# Calculated density of states near the Fermi level and net spin moment per atom of crystals that contain bismuth

For 14 crystals that contain bismuth, the density of states near the Fermi level and net spin moment per atom were calculated in GPAW at the PBE level and are listed in the table. Mean atomic masses come directly from the formulas, not from the calculations. Some of these crystals exist only on paper, and calculations of this kind cannot tell whether they can be made.

\begin{tabular}{lrrrr}
\hline
crystal & structure & mean atomic mass (u) & DOS within 0.2 eV of the Fermi level (states/eV per atom) & net moment per atom (μB) \\
\hline
MnBi & NiAs type & 132 & 0.49 & 1.7 \\
MnCrBi2 & P-3m1 & 131 & 0.52 & 1.7 \\
Mn2BiSb & P-6m2 & 110 & 0.53 & 1.7 \\
VMnBi2 & P-3m1 & 131 & 0.93 & 1.4 \\
NbMnBi2 & P-3m1 & 141 & 0.54 & 0.9 \\
Mn2BiSbO6 & Cm & 54 & 0.14 & 0.8 \\
InCo4Bi & P-6m2 & 93 & 1.70 & 0.7 \\
MnIrBi2O6 & P4mm & 76 & 0.36 & 0.4 \\
ScMnBi2O6 & R3 & 61 & 0.40 & 0.4 \\
Cr3Co3Bi2 & P-6m2 & 94 & 1.07 & 0.4 \\
VAl2BiO6 & R3 & 41 & 0.54 & 0.2 \\
Cr6GaBi & P-6m2 & 74 & 1.11 & 0.1 \\
ScRuBi2O6 & R3 & 66 & 0.48 & 0.1 \\
LaTi2BiO6 & P4/mmm & 54 & 0.63 & 0.0 \\
\hline
\end{tabular}

- There is a general tendency for the net spin moment per atom to be larger in crystals where the mean atomic mass is higher.
- Cr6GaBi and Mn2BiSbO6 break the pattern. Cr6GaBi has the higher mean atomic mass, 74 u to 54 u, but its net spin moment per atom is smaller, 0.1 μB to 0.8 μB.
- NbMnBi2 and Mn2BiSb form a further exception. NbMnBi2's mean atomic mass is higher, at 141 u against 110 u, and still its net spin moment per atom is smaller: 0.9 μB against 1.7 μB for Mn2BiSb.
- The 8 crystals that contain manganese have a mean net spin moment per atom of 1.1 μB, the others one of 0.2 μB.